### Debye temperature and minimum optical phonon frequency of crystals of two elements

Calculated values of Debye temperature and minimum optical phonon frequency are reported here for 8 crystals of two elements. They were obtained with SevenNet 0.13.0 at the SevenNet-0 level.

```
crystal,elastic Debye temperature (K),min. optical phonon at Γ (cm⁻¹)
In4Pt (Im-3m),112.98,-29
HfAg3 (Cu3Au type),200.08,98
Cr5W2 (C2/m),211.81,51
ZrZn3 (Cu3Au type),299.81,93
Fe4Ni (Fmmm),364.84,50
Si9Sn (I-4),438.64,115
MnCo3 (P-6m2),486.89,113
NbN (NiAs type),623.01,112
```

Across the table, the minimum optical phonon frequency is highest for Si9Sn (115 cm⁻¹) and lowest for In4Pt (-29 cm⁻¹). On the whole, the Debye temperature tends to be higher where the minimum optical phonon frequency is higher. HfAg3 and Fe4Ni provide a counterexample. The minimum optical phonon frequency of HfAg3 is higher (98 cm⁻¹ against 50 cm⁻¹), but the Debye temperature of HfAg3 is lower (200.08 K against 364.84 K). In the phonon frequencies tabulated below, a negative entry stands for an imaginary frequency. Such a mode means that the structure is unstable in this form.